We look at 6 crystals of four elements. Their volume per atom and Debye temperature were calculated with PBEsol. The code was VASP 6.6.1.

| crystal | volume per atom (Å³) | elastic Debye temperature (K) |
|---|---|---|
| Ga5SbAs2P2 (I-4m2) | 22.7 | 343 |
| AlGa2InS6 (R3) | 18.7 | 349 |
| Al5GaP2N4 (P31m) | 13.4 | 658 |
| Li2NbBiO6 (R-3) | 11.2 | 525 |
| NbAg3Te3S (R3m) | 29.5 | 164 |
| Zn3CdSe2S2 (R3m) | 22.2 | 271 |

The volume per atom ranges from 11.2 Å³ for Li2NbBiO6 to 29.5 Å³ for NbAg3Te3S. There is a tendency here. A higher Debye temperature mostly means a smaller volume per atom. The tendency does not hold for Ga5SbAs2P2 and Zn3CdSe2S2. The Debye temperature is 343 K for Ga5SbAs2P2 and 271 K for Zn3CdSe2S2. The volume per atom is 22.7 Å³ for Ga5SbAs2P2 and 22.2 Å³ for Zn3CdSe2S2, so larger for Ga5SbAs2P2. Group the crystals. 3 of them contain sulfur, with a mean volume per atom of 23.5 Å³. The others give a mean of 15.8 Å³.